**Crystals of three elements: formation energy and net spin moment per atom**

We collect here the formation energy and net spin moment per atom of 14 crystals of three elements. PBEsol calculations in VASP 6.6.1 provide every value.

```
crystal             formation energy (eV/atom)  net moment per atom (μB)
CoNi2Ag3 (Cm)                            0.395                      0.43
MnFeCo2 (Pmmm)                           0.025                      0.65
Fe5Co3Ni2 (P4/mmm)                       0.023                      2.00
In2Co3Te2 (R-3m)                         0.017                      0.29
CoIr3Ru2 (Amm2)                          0.015                      0.14
LaVGe4 (F222)                           -0.068                      0.11
Mn2AlAu (P4/mmm)                        -0.071                      0.00
AlNi6Pd (P4/mmm)                        -0.195                      0.28
ErYAg6 (R-3m)                           -0.223                      0.31
NdAgSn (P6_3mc)                         -0.601                      1.08
MnBe3Se4 (P-43m)                        -0.611                      0.62
Ti3VS6 (R-3)                            -1.413                      0.18
MgCoF4 (Cmmm)                           -2.595                      0.50
VAl3O6 (R3)                             -2.881                      0.20
```

In this set, the formation energy does not follow the net spin moment per atom in any recognizable way. A mean formation energy of -1.454 eV/atom characterizes the 3 crystals that contain vanadium, while the remaining crystals average -0.347 eV/atom.